Below are 6 films with (110) faces. For each, the electron affinity, surface energy and minimum direct gap are given. The values come from vdW-DF-C09 calculations in SIESTA 5.4.2.

| crystal | crystal structure | film | electron affinity (eV) | surface energy (J/m²) | minimum direct gap (eV) |
|---|---|---|---|---|---|
| MgZnO2(110) | P4/mmm | 10.7 Å | 3.1 | 1.24 | 2.695 |
| GaAs(110) | zinc blende | 4.0 Å | 3.6 | 0.68 | 1.848 |
| InSb(110) | zinc blende | 13.8 Å | 4.0 | 0.54 | 0.488 |
| GaAgSe2(110) | I-42d | 6.3 Å | 4.3 | 0.46 | 1.512 |
| KH(110) | rock salt | 15.9 Å | 0.4 | 0.44 | 2.945 |
| CdTe(110) | zinc blende | 7.0 Å | 3.6 | 0.43 | 1.606 |

Of all entries, GaAgSe2(110) has the largest electron affinity: 4.3 eV. At the other end is KH(110), with 0.4 eV. In most cases a larger minimum direct gap goes with a smaller electron affinity. This is a tendency, not a law. An exception: GaAgSe2(110) has a larger minimum direct gap than InSb(110) (1.512 eV against 0.488 eV). Its electron affinity is larger all the same (4.3 eV against 4.0 eV).